## Table of shear modulus, elastic constant C13 and elastic constant C44 for crystals of space group I4mm

This table contains calculated shear modulus, elastic constant C13 and elastic constant C44 for 14 crystals of space group I4mm. Method: PET-MAD-S 1.6. Code: UPET. The column of mean atomic mass is obtained directly from the composition.

| crystal | shear modulus (GPa) | mean atomic mass (u) | C13 (GPa) | C44 (GPa) |
|---|---|---|---|---|
| Ta2W2Mo | 78 | 165.1 | 137.92 | 79.93 |
| TaNbWC3 | 128 | 82.3 | 125.22 | 78.56 |
| YScInN3 | 112 | 48.5 | 120.29 | 121.56 |
| AlGaInN3 | 103 | 42.3 | 116.27 | 106.79 |
| Ti2VC2N | 164 | 30.8 | 108.08 | 136.49 |
| ScInBiN3 | 70 | 68.5 | 106.98 | 87.08 |
| NbW2Si5Ge | 158 | 74.8 | 90.63 | 178.58 |
| ZrHfCu | 46 | 111.1 | 90.14 | 69.52 |
| VSiGe | 128 | 50.6 | 88.36 | 190.76 |
| Zr4Hf3C2N5 | 141 | 71.0 | 72.86 | 109.70 |
| AlGaInP3 | 46 | 50.7 | 36.31 | 41.74 |
| AlGaInAs3 | 38 | 72.7 | 33.21 | 32.50 |
| AlGaInSb3 | 26 | 96.1 | 23.32 | 21.76 |
| Ba4BiSb | 17 | 146.7 | 13.65 | 14.10 |

The table shows a broad positive relation between elastic constant C44 and shear modulus: a higher elastic constant C44 usually accompanies a higher shear modulus. Counter to this, AlGaInN3 combines a higher elastic constant C44 than TaNbWC3 (106.79 GPa against 78.56 GPa) with a lower shear modulus (103 GPa against 128 GPa).